Each of the 9 point defects in crystals that contain phosphorus in the table was calculated with PET-MAD-S 1.6 in UPET 0.3.1, and the columns give the maximum shift of a host atom, outward shift of the neighbours and defect formation energy that came out.

```
crystal    crystal structure                                             defect  max. shift of a host atom (Å)  mean outward shift of neighbours (Å)  defect formation energy (eV)
TaNbP2                    Pc   Ta-on-P antisite (site 2 of 2), cell of 32 atoms                           0.29                                  0.11                          5.31
ZnGeP2                 I-42d                 Zn-on-P antisite, cell of 32 atoms                           0.20                                  0.10                          2.06
InP                rock salt                 In-on-P antisite, cell of 32 atoms                           0.17                                  0.17                          0.60
In6SbAs4P                 Pm  In-on-As antisite (site 4 of 4), cell of 24 atoms                           0.15                                  0.11                          2.23
Ga2InP3               P6_3mc  In-on-Ga antisite (site 2 of 2), cell of 36 atoms                           0.14                                  0.14                          0.27
SrZn2P2                P-3m1                       Zn vacancy, cell of 29 atoms                           0.13                                  0.06                          2.53
AlGa3P4                 Pmm2   P-on-Ga antisite (site 2 of 2), cell of 32 atoms                           0.10                                 -0.09                          2.52
GaIn4AsP4                R3m   As-on-P antisite (site 3 of 4), cell of 30 atoms                           0.06                                  0.06                         -0.10
Ga7SbAs5P                R3m   P-on-As antisite (site 3 of 5), cell of 42 atoms                           0.06                                 -0.06                         -0.05
```

A larger maximum shift of a host atom is usually found in the crystals with a larger outward shift of the neighbours, although not in every case. An example that breaks the trend is the In-on-Ga antisite in Ga2InP3, which has a larger outward shift of the neighbours than the Zn-on-P antisite in ZnGeP2 (0.14 Å and 0.10 Å) but a maximum shift of a host atom that is smaller (0.14 Å and 0.20 Å). A further exception is the In-on-P antisite in InP compared with the Ta-on-P antisite in TaNbP2: the In-on-P antisite in InP has the larger outward shift of the neighbours (0.17 Å against 0.11 Å), yet its maximum shift of a host atom is smaller (0.17 Å against 0.29 Å). If we split the table into the 4 crystals that contain gallium and the rest, the mean maximum shift of a host atom comes out at 0.09 Å and 0.19 Å respectively.

Each defect is neutral, and its energy is counted for atoms exchanged with the pure elements.